Lattice parameter a and density of states near the Fermi level of crystals of space group P-3m1 that contain nitrogen

Below are the lattice parameter a and density of states near the Fermi level of 7 crystals of space group P-3m1 that contain nitrogen. None of these values is measured: each was calculated with optB86b-vdW, using VASP.

```
crystal,a (Å),DOS within 0.2 eV of the Fermi level (states/eV per atom)
NbMoN2,2.89,0.412
AlBN2,2.60,0.380
TiMoN2,2.85,0.301
AlMoN2,2.84,0.292
Ti3C2N,3.03,0.243
Zr3C2N,3.30,0.183
Hf3C2N,3.25,0.161
```

NbMoN2 has the highest density of states near the Fermi level in the table, at 0.412 states/eV per atom, whereas the lowest density of states near the Fermi level belongs to Hf3C2N, at 0.161 states/eV per atom. On the whole, the density of states near the Fermi level is lower where the lattice parameter a is larger. The trend does not hold everywhere. Compare NbMoN2 and AlMoN2, with a lattice parameter a of 2.89 Å and 2.84 Å respectively. Although NbMoN2 has the larger lattice parameter a, its density of states near the Fermi level of 0.412 states/eV per atom is higher than the 0.292 states/eV per atom found for AlMoN2. The mean density of states near the Fermi level is 0.196 states/eV per atom among the 3 crystals that contain carbon and 0.346 states/eV per atom among the remainder. The density of states near the Fermi level decreases steadily along the series Ti3C2N 0.243 states/eV per atom, Zr3C2N 0.183 states/eV per atom, Hf3C2N 0.161 states/eV per atom, in which a single element is replaced by the next one down its group.